Point defects in crystals that contain iron and their distance to the site's neighbours and change in volume per atom

This table covers distance to the site's neighbours and change in volume per atom for 11 point defects in crystals that contain iron. The numbers come from calculations. They were run in SevenNet 0.13.0 with SevenNet-0.

```
crystal    crystal structure                      defect  mean distance to neighbours (Å)  change in volume (%)
Fe2CoPd               P4/mmm                    12.5% Cu                            2.588                   0.8
FeNi4Pt                 P3m1                    6.25% Li                            2.584                   0.2
CrAl2Fe               P4/mmm   W-doped, cell of 32 atoms                            2.781                   1.4
FePd                    R-3m  Zn-doped, cell of 32 atoms                            2.682                  −0.7
FeNi3             Cu3Au type  Mn-doped, cell of 32 atoms                            2.503                   0.1
Fe3NiB4                   Pm                     6.25% C                            1.651                   0.1
FeCo                    R-3m  Al-doped, cell of 32 atoms                            2.544                  −0.2
FeNiPt2               P4/mmm                    12.5% Al                            2.678                   1.4
Mn2Fe3Ni7               Fmmm                    14.3% Ag                            2.635                   6.0
FeAs2                   Pnnm  Ir-doped, cell of 24 atoms                            2.510                   2.7
LiFeP                 P4/nmm                      25% Cr                            2.264                   0.5
```

In this set, the change in volume per atom does not follow the distance to the site's neighbours in any clear way.